The table below lists the lattice parameter c, minimum optical phonon frequency and mean nearest-neighbour distance of 6 crystals with the rutile structure, calculated with RPBE in SIESTA 5.4.2.

| crystal | c (Å) | min. optical phonon at Γ (cm⁻¹) | mean nearest-neighbour distance (Å) |
|---|---|---|---|
| RuO2 | 3.139 | 181.32 | 1.9726 |
| IrO2 | 3.197 | 169.64 | 1.9859 |
| SnO2 | 3.301 | 84.49 | 2.1229 |
| VF2 | 3.335 | 71.71 | 2.1309 |
| CoF2 | 3.288 | 60.71 | 2.0694 |
| NiF2 | 3.178 | 31.39 | 2.0662 |

Of all crystals in the table, VF2 has the largest mean nearest-neighbour distance (2.1309 Å), and RuO2 has the smallest mean nearest-neighbour distance (1.9726 Å). Crystals with a larger lattice parameter c tend to have a larger mean nearest-neighbour distance as well. Not every pair fits. Take IrO2 (lattice parameter c 3.197 Å, mean nearest-neighbour distance 1.9859 Å) and NiF2 (lattice parameter c 3.178 Å, mean nearest-neighbour distance 2.0662 Å): IrO2 has the larger lattice parameter c, yet its mean nearest-neighbour distance is smaller.